**Calculated distance to the site's neighbours, density of states near the Fermi level, substitution energy and change in volume per atom for point defects in crystals that contain indium**

Calculations with LDA in the unnamed plane-wave code provide the distance to the site's neighbours, density of states near the Fermi level, substitution energy and change in volume per atom of the 6 point defects in crystals that contain indium compiled below.

```
crystal    crystal structure                      defect  mean distance to neighbours (Å)  DOS within 0.4 eV of the Fermi level (states/eV per atom)  substitution energy (eV)  change in volume (%)
GaInSbAs                 R3m  Be-doped, cell of 28 atoms                            2.377                                                       0.14                       0.4                 −2.74
In                       fcc  Ga-doped, cell of 27 atoms                            3.209                                                       0.42                       0.2                 −1.02
Nb3In                  Pm-3n  Hg-doped, cell of 32 atoms                            2.914                                                       1.27                       0.2                 −0.20
Al2InBSb4                R3m  Be-doped, cell of 32 atoms                            2.526                                                       0.10                      −1.8                  0.32
In2Au           antifluorite  Hg-doped, cell of 24 atoms                            2.887                                                       0.31                       0.7                  1.65
YIn3N4                 Pm-3m  Si-doped, cell of 32 atoms                            2.549                                                       0.15                       4.7                  4.80
```

The distance to the site's neighbours ranges from 2.377 Å for Be-doped GaInSbAs to 3.209 Å for Ga-doped In. Across the table, distance to the site's neighbours and density of states near the Fermi level tend to increase together: crystals with a larger distance to the site's neighbours mostly have a higher density of states near the Fermi level. The tendency does not hold for Ga-doped In relative to Hg-doped Nb3In: with 3.209 Å against 2.914 Å, Ga-doped In has the larger distance to the site's neighbours, but its density of states near the Fermi level of 0.42 states/eV per atom is lower than that of Hg-doped Nb3In, 1.27 states/eV per atom. Hg-doped Nb3In (2.914 Å) and Hg-doped In2Au (2.887 Å) are nearly matched in distance to the site's neighbours. Their density of states near the Fermi level, by contrast, is 1.27 states/eV per atom and 0.31 states/eV per atom, respectively.

The defects are neutral, and their energies refer to atoms exchanged with the pure elements.